For 9 films that contain tellurium, the electron affinity and minimum direct gap were calculated with PBEsol. The program used was GPAW 26.7.0. The table below shows the results.

| crystal | crystal structure | film | electron affinity (eV) | minimum direct gap (eV) |
|---|---|---|---|---|
| Mg2Cd3Te3Se2(010) | Cm | 8.9 Å | 3.810 | 1.8 |
| ZnCd2Te3(110) | Cmc2_1 | 8.8 Å | 3.681 | 1.7 |
| Al2TeC(11-20) | R3m | 3.6 Å | 3.607 | 1.6 |
| SrTe(110) | rock salt | 14.0 Å | 2.724 | 1.5 |
| Te2Se(100) | C2 | 7.2 Å | 4.063 | 0.8 |
| Zn3Te2O(10-10) | – | 11 Å, O at the surface | 4.439 | 0.6 |
| Pb3Te2Se(110) | I4/mmm | 9.5 Å | 3.855 | 0.6 |
| Os3Te2Se4(001) | – | 9 Å, Te at the surface | 4.365 | 0.3 |
| Bi2Sb2Te5Se(010) | Cm | 6.4 Å | 4.440 | 0.2 |

- The table shows a tendency for the minimum direct gap to decrease as the electron affinity increases. Some crystals do not fit this tendency.
- Mg2Cd3Te3Se2(010) and SrTe(110) do not follow this tendency. Mg2Cd3Te3Se2(010) has the larger electron affinity (3.810 eV against 2.724 eV), but its minimum direct gap is larger (1.8 eV against 1.5 eV).
- Compare Mg2Cd3Te3Se2(010) and Pb3Te2Se(110). Their electron affinities are close, 3.810 eV against 3.855 eV. Their minimum direct gaps are not: 1.8 eV against 0.6 eV.